### Table of crystals of space group Immm with their lattice parameter b, minimum optical phonon frequency and lattice parameter c

For 8 crystals of space group Immm, the table gives the lattice parameter b, minimum optical phonon frequency and lattice parameter c that WC calculations in SIESTA 5.4.2 yield.

```
crystal     b (Å)  min. optical phonon at Γ (cm⁻¹)   c (Å)
MgHg2TeSe2  5.809                            35.31  12.264
Na3BrCl2    5.763                            83.46  12.199
KNa2Cl3     5.940                            71.66  12.439
Ge2SnS3     5.545                          -108.36  11.764
GaIn2N3     4.578                          -137.75   9.674
Sn3TeSe2    6.141                           -41.40  12.970
Sr2PdO3     3.983                          -132.37  12.743
LuSc2N3     4.566                           173.40   9.666
```

We find no clear pattern between the lattice parameter b and the minimum optical phonon frequency in these crystals. Although the lattice parameter b of GaIn2N3 (4.578 Å) almost equals that of LuSc2N3 (4.566 Å), their minimum optical phonon frequencies differ clearly: -137.75 cm⁻¹ against 173.40 cm⁻¹. In this table, a negative phonon frequency stands for an imaginary frequency. An imaginary frequency means that the structure is not stable in this form.